## Table of maximum shift of a host atom and outward shift of the neighbours for point defects in crystals that contain sulfur

The following table summarises maximum shift of a host atom and outward shift of the neighbours for 13 point defects in crystals that contain sulfur. The values were computed in Quantum ESPRESSO at the PBEsol level.

| crystal | crystal structure | defect | max. shift of a host atom (Å) | mean outward shift of neighbours (Å) |
|---|---|---|---|---|
| Cd5HgSeS5 | P3m1 | S vacancy (site 2 of 5), cell of 35 atoms | 1.2 | -0.36 |
| Cd2SeS | Cm | S vacancy (site 1 of 3), cell of 35 atoms | 0.7 | -0.26 |
| CrCuS2 | R3m | S-on-Cu antisite, cell of 28 atoms | 0.3 | 0.14 |
| HgS | wurtzite | Hg-on-S antisite, cell of 36 atoms | 0.3 | 0.26 |
| In2CS | R3m | S-on-C antisite, cell of 28 atoms | 0.3 | 0.17 |
| TaS2 | – | S-on-Ta antisite, sheet, cell of 36 atoms | 0.2 | 0.10 |
| Zr3Se2S4 | – | Zr vacancy (site 2 of 2), sheet, cell of 26 atoms | 0.2 | 0.01 |
| Zn2SeS | P3m1 | Zn vacancy (site 1 of 6), cell of 35 atoms | 0.2 | -0.20 |
| CdS | rock salt | Cd vacancy, cell of 31 atoms | 0.1 | 0.13 |
| Pb2SeS | R-3m | Pb-on-Se antisite, cell of 28 atoms | 0.1 | 0.06 |
| Pb5SeS4 | R-3m | S vacancy (site 2 of 2), cell of 29 atoms | 0.1 | -0.07 |
| PbS | rock salt | Pb vacancy, cell of 31 atoms | 0.1 | 0.05 |
| Cd5HgS6 | P3m1 | Hg-on-Cd antisite (site 4 of 5), cell of 36 atoms | 0.0 | 0.02 |

No consistent tendency linking the maximum shift of a host atom to the outward shift of the neighbours is observed in the table. Of the crystals listed, the Hg-on-S antisite in HgS has the largest outward shift of the neighbours, at 0.26 Å, and the S vacancy in Cd5HgSeS5 the smallest, at -0.36 Å.